## Mean nearest-neighbour distance and density for crystals that contain hafnium

For 15 crystals that contain hafnium, the table shows mean nearest-neighbour distance and density. These are results of SevenNet-l3i5+D3(BJ) calculations run in SevenNet. Mean atomic mass is taken from the formula rather than calculated.

| crystal | structure | mean atomic mass (u) | mean nearest-neighbour distance (Å) | density (g/cm³) |
|---|---|---|---|---|
| HfTiI8 | P2 | 124.16 | 2.7100 | 5.5 |
| Hf3SnS8 | P-3m1 | 75.89 | 2.5473 | 5.8 |
| ZrHfN2Cl2 | R3m | 61.44 | 2.3306 | 6.0 |
| Hf3Se2S4 | P-3m1 | 91.29 | 2.5819 | 6.7 |
| HfSeS | P2/m | 96.51 | 2.5832 | 6.9 |
| Hf2Se3S | P-3m1 | 104.33 | 2.6159 | 7.3 |
| HfSn3O8 | Immm | 55.22 | 2.0810 | 7.4 |
| Ba3HfSn2O9 | P-3m1 | 64.79 | 2.2528 | 7.4 |
| HfSiO4 | P2_1/c | 45.10 | 1.8280 | 7.5 |
| Hf2N2O | I4/mmm | 80.20 | 2.0216 | 7.7 |
| Ba3Hf2SnO9 | P-3m1 | 68.78 | 2.2578 | 7.9 |
| ZrHf2TiO8 | P-42m | 52.01 | 1.9907 | 8.0 |
| CaHf2PbO6 | I-42m | 70.03 | 2.1719 | 8.7 |
| HfO2 | rutile | 70.16 | 2.0865 | 9.3 |
| Hf3SnO8 | I-42m | 65.18 | 2.0361 | 9.6 |

Hf3SnO8 has the highest density in the table, at 9.6 g/cm³, and HfTiI8 the lowest, at 5.5 g/cm³. Broadly, as the mean nearest-neighbour distance rises here, the density falls. One exception: HfO2 has a larger mean nearest-neighbour distance than HfSiO4, 2.0865 Å against 1.8280 Å, but a higher density, 9.3 g/cm³ against 7.5 g/cm³. Among the crystals, the 9 that contain oxygen average 8.2 g/cm³ in density. The others average 6.4 g/cm³. The mean nearest-neighbour distance hardly differs between HfSn3O8 and HfO2, 2.0810 Å and 2.0865 Å. Their density does: 7.4 g/cm³ and 9.3 g/cm³.